The lattice parameter c and mean nearest-neighbour distance below are computed values. We got them with optB86b-vdW in VASP 6.6.1, for 7 crystals with the rutile structure. Don't count the mean atomic mass as a result. It comes from the formula alone.

| crystal | mean atomic mass (u) | c (Å) | mean nearest-neighbour distance (Å) |
|---|---|---|---|
| PbO2 | 80 | 3.4489 | 2.19 |
| HfO2 | 70 | 3.2162 | 2.08 |
| SnO2 | 50 | 3.2348 | 2.07 |
| TiS2 | 37 | 3.3868 | 2.37 |
| GeO2 | 35 | 2.9294 | 1.91 |
| TiO2 | 27 | 2.9607 | 1.96 |
| SiO2 | 20 | 2.6942 | 1.77 |

- Which crystal has the largest lattice parameter c? That's PbO2, at 3.4489 Å. The smallest belongs to SiO2, at 2.6942 Å.
- Put the mean nearest-neighbour distance next to the lattice parameter c. Mostly, when one goes up, so does the other.
- The trend isn't perfect. Compare HfO2 with SnO2. Mean nearest-neighbour distance: 2.08 Å and 2.07 Å. Lattice parameter c: 3.2162 Å and 3.2348 Å. So HfO2 has the larger mean nearest-neighbour distance, but its lattice parameter c is smaller.